## Elastic constant C11, formation energy and volume per atom of crystals of three elements

In the table, 15 crystals of three elements are given with their elastic constant C11, formation energy and volume per atom, which were obtained from MACE-MPA-0 calculations in MACE. The mean atomic mass is derived from the formula of each crystal rather than calculated.

\begin{tabular}{lrrrrr}
\hline
crystal & structure & mean atomic mass (u) & C11 (GPa) & formation energy (eV/atom) & volume per atom (Å³) \\
\hline
Ca2NdIn & Heusler & 85 & 24 & -0.086 & 31.22 \\
Na2AgI3 & P-3m1 & 89 & 30 & -1.030 & 32.77 \\
SrMnSn2 & I4/mmm & 95 & 59 & -0.187 & 28.62 \\
Zn2AsBr & R-3m & 71 & 68 & -0.284 & 21.10 \\
Mg3Pd3As4 & P-43m & 69 & 82 & -0.317 & 21.55 \\
Ni2AuBi & F-43m & 131 & 95 & 0.306 & 17.17 \\
ZrTiCu2 & P4/mmm & 67 & 116 & -0.094 & 16.11 \\
HfWSi & half-Heusler & 130 & 142 & 0.522 & 19.46 \\
Al2CO & I-42d & 20 & 212 & -1.323 & 11.48 \\
Fe2CoPd & P3m1 & 69 & 231 & 0.099 & 12.93 \\
VCdN2 & R-3m & 48 & 262 & -0.258 & 11.00 \\
AlBiO3 & cubic perovskite & 57 & 298 & -2.157 & 11.03 \\
TiNbCo6 & P-6m2 & 62 & 343 & -0.176 & 12.07 \\
Nb2FePt3 & R-3m & 138 & 370 & -0.333 & 16.00 \\
Ti2TaC2 & P6\_3/mmc & 60 & 388 & -0.668 & 12.77 \\
\hline
\end{tabular}

Elastic constant C11 and volume per atom tend to run in opposite directions: where the elastic constant C11 is higher, the volume per atom is mostly smaller. Nb2FePt3 and Al2CO go against this. Although the elastic constant C11 of Nb2FePt3 (370 GPa) is higher than that of Al2CO (212 GPa), a larger volume per atom is obtained for Nb2FePt3: 16.00 Å³ against 11.48 Å³. The highest elastic constant C11 in the table is found for Ti2TaC2 (388 GPa), the lowest for Ca2NdIn (24 GPa). Among the listed crystals, 3 contain titanium. Their mean elastic constant C11 is 282 GPa, against 156 GPa for the others.